### Maximum atomic spin moment, formation energy and band gap on the k-point mesh computed for crystals of space group R-3 that contain oxygen

For 7 crystals of space group R-3 that contain oxygen, the maximum atomic spin moment, formation energy and band gap on the k-point mesh were calculated at the PBE+U level using VASP. The results are collected in the following table. Gaps under 0.1 eV are given as zero.

```
crystal	max. spin moment of an atom (μB)	formation energy (eV/atom)	gap on the k-point mesh (eV)
KV4Cu3O12	0.9	-1.907	0.00
MnCo3B4O12	3.3	-2.099	0.72
SrCr2Co2O8	3.1	-1.867	0.74
Ba2Al6FeO12	3.8	-2.911	1.17
NiHgC2O6	1.8	-1.501	1.80
TiFeO3	3.7	-2.722	2.20
V2Ni2PbO8	1.8	-1.914	3.17
```

At one end of the formation energy range stands NiHgC2O6 with -1.501 eV/atom. At the other end stands Ba2Al6FeO12 with -2.911 eV/atom. Crystals with a higher formation energy tend to have a smaller maximum atomic spin moment. The trend does not hold for every pair. SrCr2Co2O8 has the higher formation energy (-1.867 eV/atom against -1.914 eV/atom), yet its maximum atomic spin moment is larger than that of V2Ni2PbO8 (3.1 μB against 1.8 μB).